Table of elastic constant C12, elastic constant C13, formation energy and elastic constant C33 for crystals of space group P-4m2 that contain germanium

This table collects the calculated elastic constant C12, elastic constant C13, formation energy and elastic constant C33 of 11 crystals of space group P-4m2 that contain germanium. All values come from PET-OMat-S calculations carried out in UPET 0.3.1.

```
crystal     C12 (GPa)  C13 (GPa)  formation energy (eV/atom)  C33 (GPa)
Si14GeSn         26.9      52.65                        0.04     135.35
HfSiGe2          34.7      67.86                        0.36     118.72
GeSnPbC          38.2      47.68                        0.77      77.33
TaSiGe2          41.8      76.38                        0.64     140.37
CrAl2FeGe2       43.9      75.56                       -0.15     240.26
GeSn4C3          48.8      67.17                        0.72     116.37
MnAl2ReGe2       65.1      82.34                       -0.12     255.79
Hf2SiGeS2        74.0      76.44                       -1.09     220.49
Ti2Pt2SiGe       88.1     128.83                       -0.91     214.40
Ga2FeMoGe2       96.7      88.32                       -0.02     253.40
NiPd2RuGe2      126.9     143.07                       -0.32     269.51
```

Of the crystals listed, GeSnPbC has the highest formation energy (0.77 eV/atom) and Hf2SiGeS2 the lowest formation energy (-1.09 eV/atom). On the whole, a higher elastic constant C13 goes with a lower formation energy. Compare TaSiGe2 with Si14GeSn: the elastic constant C13 is 76.38 GPa for TaSiGe2 and 52.65 GPa for Si14GeSn, so higher for TaSiGe2, whereas the formation energy of TaSiGe2, 0.64 eV/atom, is higher than that of Si14GeSn, 0.04 eV/atom. Taking the 3 crystals that contain tin separately gives a mean formation energy of 0.51 eV/atom, while the remaining crystals average -0.20 eV/atom.